The table below lists 7 crystals that contain tin with their effective hole mass, band gap and effective electron mass, all calculated with r2SCAN in GPAW.

| crystal | structure | hole mass (mₑ) | band gap (eV) | electron mass (mₑ) |
|---|---|---|---|---|
| TiSiSn2O8 | P3m1 | 3.1 | 3.78 | 0.774 |
| ZnHgSnTe3 | Cm | 0.6 | 0.89 | 0.380 |
| Si22SnC | Amm2 | 0.2 | 0.53 | 0.272 |
| SiGeSn2O8 | Cmmm | 1.4 | 2.26 | 0.259 |
| Si3Sn3N8 | R3 | 1.8 | 1.96 | 0.250 |
| ZrHf3Sn4S16 | P2/m | 0.7 | 0.72 | 0.247 |
| Si5Ge3Sn2 | Cm | 0.1 | 0.30 | 0.241 |

Crystals with a larger effective hole mass mostly have a larger band gap as well, although this is a tendency rather than a strict rule. Not every pair follows this. Although Si3Sn3N8 has a larger effective hole mass than SiGeSn2O8 (1.8 mₑ against 1.4 mₑ), its band gap is smaller (1.96 eV against 2.26 eV). The largest band gap in the table belongs to TiSiSn2O8 (3.78 eV). The smallest band gap belongs to Si5Ge3Sn2 (0.30 eV).